The following table gives calculated values of density of states near the Fermi level and defect formation energy for 11 indium vacancies. All values were obtained with PBEsol in GPAW.

```
crystal,crystal structure,defect,DOS within 0.4 eV of the Fermi level (states/eV per atom),defect formation energy (eV)
In2Bi,P-6m2,"In vacancy (11-fold site), cell of 26 atoms",0.486,0.506
AlIn2Sb2N,P3m1,"In vacancy (4-fold site), cell of 23 atoms",0.303,0.558
GaIn5As6,Amm2,"In vacancy (next to 6 As and 2 In), cell of 23 atoms",0.338,0.870
In7Au4Sb,Amm2,"In vacancy (site 2 of 5), cell of 23 atoms",0.362,0.980
LaLu2Ga4In5,Pmm2,"In vacancy (site 2 of 5), cell of 23 atoms",0.449,1.028
Mg3In,Cu3Au type,"In vacancy, cell of 31 atoms",0.421,1.498
LuInAu2,Heusler,"In vacancy, cell of 31 atoms",0.409,1.859
In2Pt,antifluorite,"In vacancy, cell of 23 atoms",0.384,1.864
GaIn3Sb4,R3m,"In vacancy (site 1 of 3), cell of 31 atoms",0.324,2.183
Zr2InC,P6_3/mmc,"In vacancy, cell of 31 atoms",0.427,2.835
InCuSnO4,Imma,"In vacancy, cell of 27 atoms",0.304,3.649
```

The In vacancy in In2Bi stands at the upper end of the range, with a density of states near the Fermi level of 0.486 states/eV per atom, and the In vacancy in AlIn2Sb2N at the lower end, with 0.303 states/eV per atom. In these data, knowledge of the density of states near the Fermi level gives little indication of the defect formation energy.

With a density of states near the Fermi level of 0.303 states/eV per atom, the In vacancy in AlIn2Sb2N closely matches the In vacancy in InCuSnO4 (0.304 states/eV per atom), but the defect formation energy of the In vacancy in AlIn2Sb2N, 0.558 eV, is clearly distinct from the 3.649 eV of the In vacancy in InCuSnO4. The mean density of states near the Fermi level is 0.330 states/eV per atom among the 3 crystals that contain antimony and 0.402 states/eV per atom among those that do not.

The energies quoted refer to neutral defects and to exchange of atoms with the pure elements.